Calculations with HSEsol in VASP provided the minimum direct gap and electron affinity of the 18 films that contain oxygen in the table. Structural relaxation was carried out beforehand with r2SCAN.

```
crystal          crystal structure    film  minimum direct gap (eV)  electron affinity (eV)
ZrTiO4(010)                 P2_1/m   3.8 Å                     5.70                    3.03
HfTiO4(100)                  I-4m2   3.9 Å                     5.66                    3.03
Y2O3(0001)                   P-3m1   5.8 Å                     5.56                    2.14
Sc2HfGeO7(010)                  Cm   4.4 Å                     4.98                    1.92
GeO2(0001)                  P3_221   7.6 Å                     4.63                    4.99
Y2ScAlO6(11-20)              P-6m2   7.1 Å                     4.61                    1.54
CaTiO3(001)                   Pnma   5.3 Å                     4.60                    2.55
ScInO3(0001)                   R-3   9.6 Å                     4.42                    2.97
ScGaO3(001)                   Pnma  10.0 Å                     4.41                    3.08
Ta2O5(001)                    C2/c  13.4 Å                     4.28                    5.36
MgV2O6(010)                   C2/m   5.2 Å                     4.12                    4.73
HfSnO4(010)                   Pnc2   9.8 Å                     3.95                    4.86
Sr2TiSnO6(100)                I4/m   8.4 Å                     3.93                    3.44
Li2TiO3(010)                  C2/c   4.3 Å                     3.81                    3.32
SrBiIO2(100)                  Cmcm   5.9 Å                     3.62                    3.52
MgSb2O6(100)              P4_2/mnm   9.4 Å                     3.36                    6.13
PbO2(110)                   rutile  14.1 Å                     0.71                    7.84
MgZn2CdO4(010)                Amm2   8.0 Å                     0.65                    4.98
```

ZrTiO4(010) has the largest minimum direct gap of all entries, 5.70 eV, while MgZn2CdO4(010) has the smallest minimum direct gap, 0.65 eV. The electron affinity tends to decrease as the minimum direct gap increases: crystals whose minimum direct gap is larger mostly have a smaller electron affinity.

GeO2(0001) and Li2TiO3(010) do not follow this trend. GeO2(0001) has the larger minimum direct gap (4.63 eV against 3.81 eV), but its electron affinity is larger (4.99 eV against 3.32 eV). ZrTiO4(010) and Y2ScAlO6(11-20) also depart from the trend. ZrTiO4(010) has the larger minimum direct gap (5.70 eV against 4.61 eV) but the larger electron affinity (3.03 eV against 1.54 eV). GeO2(0001) and Y2ScAlO6(11-20) have nearly the same minimum direct gap (4.63 eV and 4.61 eV) but clearly different values of electron affinity (4.99 eV and 1.54 eV). Grouping the table by whether the crystals contain magnesium gives a mean minimum direct gap of 2.71 eV for those 3 crystals and 4.32 eV for the others.